For 15 crystals of space group R3m, formation energy, elastic constant C12 and transverse speed of sound were computed with MACE 0.3.16 at the MACE-MPA-0 level and are collected below.

| crystal | formation energy (eV/atom) | C12 (GPa) | transverse speed of sound (km/s) |
|---|---|---|---|
| GaAuSe2 | -0.273 | 61.66 | 1.122 |
| AgSnTeSe | -0.240 | 36.50 | 1.544 |
| DyTlTeSe | -1.241 | 14.82 | 1.641 |
| Ge4Te3S | -0.137 | 20.74 | 1.686 |
| Mg2ZnBeTe4 | -0.618 | 33.25 | 2.017 |
| Zn2TeS | -0.589 | 33.09 | 2.078 |
| ZrTaSiN | -0.767 | 129.27 | 2.158 |
| NaScPBr | -1.309 | 23.63 | 2.564 |
| AlCuO2 | -1.791 | 109.67 | 2.715 |
| Ti2TaNbCo8 | -0.250 | 161.47 | 2.804 |
| Ga2In5N7 | -0.057 | 81.06 | 2.861 |
| Si7Ge3 | 0.010 | 51.84 | 3.803 |
| ScAlIn2N4 | -0.588 | 140.43 | 3.996 |
| Zr3Ta4C7 | -0.775 | 182.18 | 4.409 |
| Ti2Si3C5 | -0.166 | 137.28 | 4.834 |

In general, elastic constant C12 and transverse speed of sound rise together in this set. An exception is GaAuSe2, whose elastic constant C12 of 61.66 GPa exceeds that of NaScPBr (23.63 GPa), yet whose transverse speed of sound (1.122 km/s) is lower than that of NaScPBr (2.564 km/s). The highest elastic constant C12 in the table belongs to Zr3Ta4C7 (182.18 GPa), the lowest to DyTlTeSe (14.82 GPa). Crystals that contain tantalum (3 in total) have a mean elastic constant C12 of 157.64 GPa, against 62.00 GPa for the others. Calculations of this kind do not show whether all of these crystals can be made, and some exist only on paper.